The longitudinal speed of sound and volume per atom of crystals of space group P2/m

Each row of the table is one of 18 crystals of space group P2/m. The longitudinal speed of sound and volume per atom are given for each. The calculations used EAM and were run in LAMMPS 22 Jul 2025.

| crystal | longitudinal speed of sound (km/s) | volume per atom (Å³) |
|---|---|---|
| FeCo2Ni | 5.29 | 11.155 |
| Fe3Co3Ni2 | 5.07 | 11.262 |
| Fe5Co2Ni3 | 4.93 | 11.362 |
| FeCo2Pt | 4.38 | 11.857 |
| FeCo2Pd | 5.02 | 12.351 |
| CoNi2Pt3 | 4.25 | 12.702 |
| CoNiPd2 | 4.89 | 13.203 |
| FeCoPd2 | 5.05 | 13.239 |
| FeNiPd2 | 4.79 | 13.249 |
| CoAg | 4.75 | 14.293 |
| Ni2AgAu | 3.95 | 14.373 |
| W3Mo5 | 5.96 | 15.825 |
| TiMo7 | 6.38 | 15.825 |
| TaWMo2 | 5.39 | 16.225 |
| AgAu2Pt | 3.36 | 16.250 |
| AlAgPt2Mo12 | 5.93 | 16.261 |
| TiTaMo2 | 5.41 | 16.565 |
| Ta5W3 | 4.48 | 17.111 |

In this table, knowing the volume per atom of a crystal tells you little about its longitudinal speed of sound. The two are not clearly linked. Split the table in two. The 5 crystals that contain molybdenum have a mean longitudinal speed of sound of 5.81 km/s. The others have a mean of 4.63 km/s.